Using LDA as implemented in FLEUR, the minimum direct gap and effective hole mass were computed for 13 crystals of space group P-3m1. The table summarizes these values. The atomic positions and cell shapes were optimized in advance with another method, PBEsol.

<table>
<tr><th>crystal</th><th>minimum direct gap (eV)</th><th>hole mass (mₑ)</th></tr>
<tr><td>Zr2HfO6</td><td>3.617</td><td>0.70</td></tr>
<tr><td>BaNa2S2</td><td>2.816</td><td>0.92</td></tr>
<tr><td>La2SeO2</td><td>2.393</td><td>0.96</td></tr>
<tr><td>Lu2InN3</td><td>1.928</td><td>0.39</td></tr>
<tr><td>BaMg2P2</td><td>1.674</td><td>0.33</td></tr>
<tr><td>Ca3P2</td><td>1.556</td><td>0.41</td></tr>
<tr><td>Zr2SN2</td><td>1.551</td><td>0.41</td></tr>
<tr><td>BaMg2Sb2</td><td>1.468</td><td>0.22</td></tr>
<tr><td>CaMg2Sb2</td><td>1.317</td><td>0.20</td></tr>
<tr><td>ScIn2N3</td><td>1.239</td><td>0.40</td></tr>
<tr><td>ScAgSe2</td><td>0.925</td><td>0.23</td></tr>
<tr><td>SrZn2P2</td><td>0.789</td><td>0.20</td></tr>
<tr><td>MgPb2TeSe2</td><td>0.694</td><td>0.22</td></tr>
</table>

Of the crystals listed, 4 contain magnesium. Their mean effective hole mass is 0.24 mₑ, while the mean for all others is 0.51 mₑ. In general, the minimum direct gap is larger where the effective hole mass is larger, with some exceptions. The comparison of Zr2SN2 with Lu2InN3 runs against this pattern. Although Zr2SN2 has a larger effective hole mass (0.41 mₑ versus 0.39 mₑ), its minimum direct gap of 1.551 eV is smaller than that of Lu2InN3 (1.928 eV).